**Screening of point defects in crystals that contain germanium: change in volume per atom, maximum gap near the Fermi level, maximum atomic spin moment and distance to the site's neighbours**

This table reports calculated change in volume per atom, maximum gap near the Fermi level, maximum atomic spin moment and distance to the site's neighbours for 6 point defects in crystals that contain germanium. All values come from r2SCAN calculations performed in the unnamed plane-wave code.

```
crystal   crystal structure                      defect  change in volume (%)  max. gap near the Fermi level (eV)  max. spin moment of an atom (μB)  mean distance to neighbours (Å)
SiGeSnN4             P2_1/m                     16.7% B                -2.510                                1.69                             0.418                             1.61
GeO2               P4_12_12  Cu-doped, cell of 24 atoms                -0.609                                2.71                             1.109                             1.80
Ge3N4                P6_3/m  Li-doped, cell of 42 atoms                 1.014                                1.50                             0.628                             1.91
Si5GeN8                 I-4  Ga-doped, cell of 56 atoms                 1.027                                4.00                             0.065                             1.92
Si2GeN4                  Pm                    12.5% Bi                 2.261                                1.85                             0.179                             2.12
ZrGeO4               P4/nbm  Bi-doped, cell of 24 atoms                 5.625                                2.29                             0.137                             2.09
```

Of all entries, Si2GeN4 with 12.5% Bi has the largest distance to the site's neighbours and SiGeSnN4 with 16.7% B the smallest distance to the site's neighbours, at 2.12 Å and 1.61 Å respectively. Crystals with a larger change in volume per atom tend to have a larger distance to the site's neighbours as well, although the trend is not without exceptions. Bi-doped ZrGeO4 and Si2GeN4 with 12.5% Bi go against this tendency. Bi-doped ZrGeO4 has the larger change in volume per atom of the two (5.625 % against 2.261 %). Yet its distance to the site's neighbours is smaller: 2.09 Å against 2.12 Å.